## Longitudinal speed of sound, bulk modulus, Young's modulus and transverse speed of sound across crystals that contain boron

The table lists longitudinal speed of sound, bulk modulus, Young's modulus and transverse speed of sound for 10 crystals that contain boron. All values were calculated with PET-OMAD-S in UPET.

```
crystal    structure  longitudinal speed of sound (km/s)  bulk modulus (GPa)  Young's modulus (GPa)  transverse speed of sound (km/s)
ZrAl2B6         R-3m                                 9.5               196.3                  340.3                               5.8
TiB             Pnma                                 9.3               186.2                  379.0                               5.9
YScB4           Pmmm                                 9.1               165.2                  358.5                               5.9
ZrB2          P6/mmm                                 8.9               221.0                  463.1                               5.7
NbMo2B6         R-3m                                 8.2               271.8                  419.6                               4.8
Al2BP3          P3m1                                 8.1                97.0                  131.6                               4.5
V10SiPbB4       I422                                 7.3               195.4                  326.9                               4.4
ScAlGaBP4         P1                                 6.2                78.4                   75.2                               3.0
GaBSbAs          R3m                                 5.0                79.1                  121.0                               2.9
InBSb2           R3m                                 3.8                55.8                   59.7                               1.9
```

ZrB2 has the highest Young's modulus in the table, 463.1 GPa. InBSb2 has the lowest Young's modulus, 59.7 GPa. Where the bulk modulus is higher, the Young's modulus is mostly higher too. Exceptions exist. Take ZrAl2B6: its bulk modulus, 196.3 GPa, is higher than that of TiB, 186.2 GPa. Yet its Young's modulus, 340.3 GPa, is lower than that of TiB, 379.0 GPa. V10SiPbB4 and YScB4 are another exception. V10SiPbB4 has the higher bulk modulus, 195.4 GPa against 165.2 GPa. Yet its Young's modulus is lower, 326.9 GPa against 358.5 GPa.